### Volumes per atom across crystals that contain selenium

The rows hold 13 crystals that contain selenium. Their volumes per atom are calculated values, obtained with PBE in the unnamed plane-wave code. Mean atomic masses follow from the formulas. They are not results of the calculations.

| crystal | structure | mean atomic mass (u) | volume per atom (Å³) |
|---|---|---|---|
| SnPb2SeS2 | I4mm | 112.7 | 28.092 |
| Cd2SeS | R3m | 84.0 | 27.835 |
| CdSe | zinc blende | 95.7 | 29.730 |
| Zn2CdHgSe4 | Pmm2 | 95.0 | 26.689 |
| Ti5TlSe8 | C2/m | 76.8 | 21.581 |
| Cd2SeS | Pm | 84.0 | 27.830 |
| CaHgGeSe3 | P-6 | 91.7 | 32.571 |
| GaCuSe2 | I-42d | 72.8 | 22.646 |
| BeSe | zinc blende | 44.0 | 17.352 |
| Zr2Pb3Se7 | I4/mmm | 113.1 | 29.017 |
| ZnCd2HgSe4 | Pc | 100.8 | 28.273 |
| Sn2SeS | Imma | 87.1 | 26.372 |
| Cd4TeSe2S | Pm | 95.9 | 30.310 |

The largest volume per atom belongs to CaHgGeSe3 (32.571 Å³), and the smallest volume per atom to BeSe (17.352 Å³). Crystals with a higher mean atomic mass tend to have a larger volume per atom. SnPb2SeS2 and CaHgGeSe3 go against this. SnPb2SeS2 has the higher mean atomic mass (112.7 u against 91.7 u) but the smaller volume per atom (28.092 Å³ against 32.571 Å³).